The table below lists the volume per atom, density of states near the Fermi level and degree of spin polarisation near the Fermi level of 9 crystals that contain silver, all of which were calculated with PBEsol in VASP 6.6.1.

\begin{tabular}{lrrrr}
\hline
crystal & structure & volume per atom (Å³) & DOS within 0.2 eV of the Fermi level (states/eV per atom) & degree of spin polarisation (\%) \\
\hline
SrMnAgAs2 & I-4m2 & 20.9 & 0.282 & 51.9 \\
GdCoAgB2 & I-4m2 & 12.5 & 0.725 & 5.7 \\
TmInAg2 & Heusler & 20.4 & 2.565 & 82.2 \\
Sr2CoAg & P4/mmm & 25.3 & 1.181 & 64.7 \\
Ni2AgAu & Pmm2 & 13.8 & 1.173 & 60.7 \\
Al2Co2Ag & R-3m & 13.3 & 0.905 & 54.2 \\
AlCoCu4Ag2 & Pmm2 & 13.0 & 0.710 & 58.6 \\
Mn2GaAgTe4 & I-42m & 29.8 & 0.201 & 12.6 \\
Fe2NiAg & P3m1 & 12.6 & 0.899 & 61.2 \\
\hline
\end{tabular}

The degree of spin polarisation near the Fermi level and the density of states near the Fermi level appear to be linked, since a higher degree of spin polarisation near the Fermi level generally comes with a higher density of states near the Fermi level in this set. SrMnAgAs2 does not follow this trend, however: its degree of spin polarisation near the Fermi level is higher than that of GdCoAgB2 (51.9 % against 5.7 %), yet its density of states near the Fermi level, 0.282 states/eV per atom, is lower than the 0.725 states/eV per atom of GdCoAgB2. The degree of spin polarisation near the Fermi level ranges from 5.7 % for GdCoAgB2, which has the lowest degree of spin polarisation near the Fermi level, up to 82.2 % for TmInAg2, which has the highest degree of spin polarisation near the Fermi level.